We ran PBEsol calculations in VASP for 10 point defects in crystals that contain cobalt. The table shows the resulting distance to the site's neighbours, change in volume per atom and substitution energy.

```
crystal   crystal structure                                                                defect  mean distance to neighbours (Å)  change in volume (%)  substitution energy (eV)
CoGe                  P2_13                                            Zn-doped, cell of 32 atoms                           2.6320                  -0.1                     0.455
CoNiO2                 R-3m                                            Cu-doped, cell of 28 atoms                           1.9732                   1.6                     1.689
Co3Ru              P6_3/mmc                                            Ir-doped, cell of 24 atoms                           2.5080                   0.5                    -0.299
CoCuSi4                R-3m  Ge-doped, +4.5% biaxial strain in the (0001) plane, cell of 24 atoms                           2.6427                   0.4                     0.360
CoPdSO                  R3m                                             N-doped, cell of 28 atoms                           1.9055                  -0.4                     2.663
Al6CoNi               P-6m2                                            Pt-doped, cell of 32 atoms                           2.6569                   1.5                    -0.817
Co2NiS4              spinel                                            Ga-doped, cell of 28 atoms                           2.2811                   2.9                     0.198
Co4Si3Ge                 R3                                            Ga-doped, cell of 32 atoms                           2.5605                   0.1                    -0.094
NbCo2           cubic Laves                                            Ta-doped, cell of 24 atoms                           2.7808                   0.0                    -0.171
CoNiSi4                R-3m                                            Ir-doped, cell of 24 atoms                           2.4156                   2.4                     0.041
```

In change in volume per atom, N-doped CoPdSO sits at the bottom with -0.4 %. Ga-doped Co2NiS4 sits at the top with 2.9 %. Sorted by change in volume per atom, the crystals show no clear pattern in substitution energy. The mean change in volume per atom is 2.1 % for the 4 crystals that contain nickel and 0.1 % for the rest. Defect energies are for neutral defects, with atoms exchanged with the pure elements.